### Band gap, volume per atom and density for a set of crystals of space group P2/m

The table below lists the band gap, volume per atom and density of 13 crystals of space group P2/m, as calculated with HSE06 in VASP. It should be noted that the mean atomic mass is taken from the formula rather than from the calculations.

```
crystal    band gap (eV)  volume per atom (Å³)  density (g/cm³)  mean atomic mass (u)
ScAg2BiS4            1.6                21.033              5.9                  74.7
YAl2InN4             2.7                10.794              6.0                  39.2
YScAlInN4            2.6                11.596              5.9                  41.5
Pb3TeSe2             0.6                31.108              8.1                 151.2
Cd4SiSnO8            2.2                11.870              7.2                  51.7
GaInAg2O4            1.7                13.418              7.2                  58.0
Pb4TeSeS2            0.6                29.164              7.8                 137.4
Sc2GaInN4            2.8                11.189              6.1                  41.3
ScAg2AsS4            0.8                19.218              5.0                  58.0
Sc2CuAgO4            3.5                13.416              5.0                  40.7
ScAg2SbS4            1.0                20.411              5.2                  63.8
YSc2InN4             1.9                12.436              5.8                  43.7
Cd4SiGeO8            2.4                11.199              7.2                  48.5
```

A larger volume per atom tends to go with a higher mean atomic mass in this table. An exception is found in Sc2CuAgO4 and Cd4SiGeO8: Sc2CuAgO4 has the larger volume per atom of the two (13.416 Å³ against 11.199 Å³), yet its mean atomic mass is lower than that of Cd4SiGeO8 (40.7 u against 48.5 u). The mean volume per atom is 22.457 Å³ among the 4 crystals that contain sulfur and 14.114 Å³ among those that do not. Along ScAg2AsS4 19.218 Å³, ScAg2SbS4 20.411 Å³, ScAg2BiS4 21.033 Å³, where only one element moves down its group, each step is accompanied by a rise in the volume per atom.